# Crystals of space group P-6m2 and their calculated bulk modulus, elastic constant C33 and elastic constant C13

The following table holds 10 crystals of space group P-6m2. For each of them the bulk modulus, elastic constant C33 and elastic constant C13 were calculated with PET-MAD-S 1.6, and the program used was UPET 0.3.1.

```
crystal    bulk modulus (GPa)  C33 (GPa)  C13 (GPa)
W2MoN3                 319.51        594        222
TaMoN2                 251.93        479        131
TiNb2MoN4              262.84        635        122
Mo2AsP                 181.73        449        112
TiTaN2                 271.12        595         97
Ti4InGeC2              129.18        215         76
ZnCdPF                  74.17        155         39
Ca2Y2Sb2C               50.72         98         33
CsSr2AsI2               21.24         38         16
Rb4PCl                  13.43         18          4
```

Of all the crystals in the table, W2MoN3 has the highest bulk modulus, 319.51 GPa, and Rb4PCl the lowest, 13.43 GPa. There is a tendency for the bulk modulus and the elastic constant C33 to rise together: crystals with a higher bulk modulus usually have a higher elastic constant C33.

One exception: W2MoN3 has a higher bulk modulus than TiNb2MoN4 (319.51 GPa against 262.84 GPa), while its elastic constant C33 is lower (594 GPa against 635 GPa). If we take the 4 crystals that contain nitrogen, their bulk modulus averages 276.35 GPa. For the rest of the table the average is 78.41 GPa. Some of these crystals exist only on paper, and calculations like these do not show which of them can be made.